Effective electron mass and ionisation energy of sheets that contain sulfur

I ran r2SCAN+D3(BJ) calculations in GPAW for 11 sheets that contain sulfur, and the table collects the resulting effective electron mass and ionisation energy.

| crystal | form | electron mass (mₑ) | ionisation energy (eV) |
|---|---|---|---|
| In4Se3S | 2 layers | 0.2 | 5.99 |
| GaInS3 | single layer | 0.4 | 7.12 |
| WMoSe2S2 | single layer | 0.4 | 5.70 |
| ZrHfTiS6 | single layer | 0.6 | 6.56 |
| MoS2 | 2 layers | 0.4 | 5.67 |
| ZrHf3Se3S5 | 2 layers | 0.4 | 6.23 |
| PtSnSe2S2 | 3 layers | 0.6 | 6.03 |
| SiS2 | 2 layers | 0.3 | 5.87 |
| GeSnS4 | 3 layers | 0.2 | 6.10 |
| Mo2TeSe2S | 2 layers | 0.6 | 5.48 |
| GaS | 3 layers | 0.5 | 6.02 |

The ionisation energy is highest for GaInS3, with 7.12 eV, and lowest for Mo2TeSe2S, with 5.48 eV. I could not see any consistent connection between the effective electron masses and the ionisation energies in this set. Averaged over the 3 entries that contain molybdenum, the ionisation energy is 5.62 eV, compared with 6.24 eV for the remaining ones.